Work function and mean nearest-neighbour distance across films that contain hafnium

For 14 films that contain hafnium I calculated the work function and mean nearest-neighbour distance with PBEsol, using GPAW, and collected the results below.

| crystal | crystal structure | film | work function (eV) | mean nearest-neighbour distance (Å) |
|---|---|---|---|---|
| HfPdSi(010) | Pnma | 3.9 Å | 4.4 | 2.551 |
| HfC(11-20) | P6_3mc | 7.6 Å | 3.8 | 2.173 |
| HfSi2(001) | Cmcm | 9.1 Å | 4.4 | 2.526 |
| Hf2S(10-10) | P6_3/mmc | 8.7 Å | 4.0 | 2.549 |
| Hf2Pd(110) | I4/mmm | 6.9 Å | 3.9 | 2.766 |
| HfTa3Nb2(100) | – | 10 Å, Hf at the surface | 3.7 | 2.778 |
| HfNi2Si2(100) | I4/mmm | 5.6 Å | 4.7 | 2.326 |
| Li2Hf3Sn5(11-20) | – | 8 Å, Li at the surface | 3.5 | 3.025 |
| HfTiSi3Ge(100) | C2 | 4.3 Å | 4.2 | 2.497 |
| ZrHf2C3(001) | Immm | 4.9 Å | 3.7 | 2.262 |
| HfTi2(11-20) | P-6m2 | 7.0 Å | 4.4 | 2.727 |
| HfTiSi2(010) | P2_1/m | 7.4 Å | 3.8 | 2.486 |
| HfCo(110) | CsCl type | 13.2 Å | 4.1 | 2.624 |
| Zr3Hf(0001) | P6_3/mmc | 5.1 Å | 4.2 | 2.916 |

The largest mean nearest-neighbour distance belongs to Li2Hf3Sn5(11-20) (3.025 Å), the smallest to HfC(11-20) (2.173 Å). There is no clear trend linking mean nearest-neighbour distance to work function among these crystals.